Computed values for crystals of space group P6_3/mmc: mean nearest-neighbour distance and density

The table below gives the mean nearest-neighbour distance and density of 7 crystals of space group P6_3/mmc, calculated with PBEsol in the unnamed code. Mean atomic masses are taken from the formulae and do not come from the calculations.

\begin{tabular}{lrrr}
\hline
crystal & mean nearest-neighbour distance (Å) & mean atomic mass (u) & density (g/cm³) \\
\hline
LaC6 & 1.6280 & 30 & 4.580 \\
Ti3GeC2 & 2.1999 & 40 & 5.540 \\
AlSn & 2.6671 & 73 & 4.281 \\
LiAuGe & 2.6634 & 92 & 9.407 \\
ScZnTl & 2.7926 & 105 & 8.845 \\
Hf2InN & 2.4380 & 121 & 12.288 \\
Au & 2.8687 & 197 & 19.212 \\
\hline
\end{tabular}

Of the crystals listed, Au has the highest density (19.212 g/cm³) and AlSn the lowest density (4.281 g/cm³). The densities and mean atomic masses broadly rise together: crystals with a higher density mostly show a higher mean atomic mass. Compare LaC6 with AlSn: the density is 4.580 g/cm³ for LaC6 and 4.281 g/cm³ for AlSn, so higher for LaC6, whereas the mean atomic mass of LaC6, 30 u, is lower than that of AlSn, 73 u. Density equals the mean atomic mass divided by the volume per atom. For AlSn the volume per atom is 28.26 Å³ and for LaC6 it is 10.93 Å³, and this outweighs the heavier atoms of AlSn, making it the less dense crystal.